### Calculated outward shift of the neighbours and maximum shift of a host atom for point defects in crystals that contain aluminium

For 10 point defects in crystals that contain aluminium, outward shift of the neighbours and maximum shift of a host atom were computed using SevenNet-0 in SevenNet 0.13.0, and the results are collected below.

| crystal | crystal structure | defect | mean outward shift of neighbours (Å) | max. shift of a host atom (Å) |
|---|---|---|---|---|
| Al4Ga3AsP6 | R3m | Ga vacancy (next to 3 As and 1 P), cell of 55 atoms | -0.3 | 0.33 |
| MgAl2O4 | Imma | Mg-on-Al antisite (4-fold site), cell of 28 atoms | 0.1 | 0.13 |
| AlGaIn2O6 | R3 | Ga-on-In antisite (site 2 of 2), cell of 40 atoms | -0.1 | 0.17 |
| Al3Ga2InN6 | P3m1 | Al vacancy (site 2 of 3), cell of 35 atoms | 0.4 | 0.40 |
| ScAlN2 | Cm | Sc vacancy (site 2 of 3), cell of 35 atoms | 0.1 | 0.17 |
| ScAl3O6 | Cm | O vacancy (next to 2 Al and 1 Sc), cell of 29 atoms | -0.1 | 0.55 |
| AlGa4In3P8 | Pm | In-on-Ga antisite (site 2 of 4), cell of 32 atoms | 0.1 | 0.14 |
| Sc2AlInO6 | R3 | O vacancy (site 1 of 2), cell of 39 atoms | 0.0 | 0.37 |
| Al8BiAs7 | Pmm2 | Al-on-As antisite (site 3 of 5), cell of 32 atoms | 0.1 | 0.09 |
| Sc3Al2N5 | C2/m | Al vacancy, cell of 29 atoms | 0.2 | 0.24 |

For these entries, outward shift of the neighbours and maximum shift of a host atom appear unrelated. The maximum shift of a host atom ranges from 0.09 Å for the Al-on-As antisite in Al8BiAs7 to 0.55 Å for the O vacancy in ScAl3O6.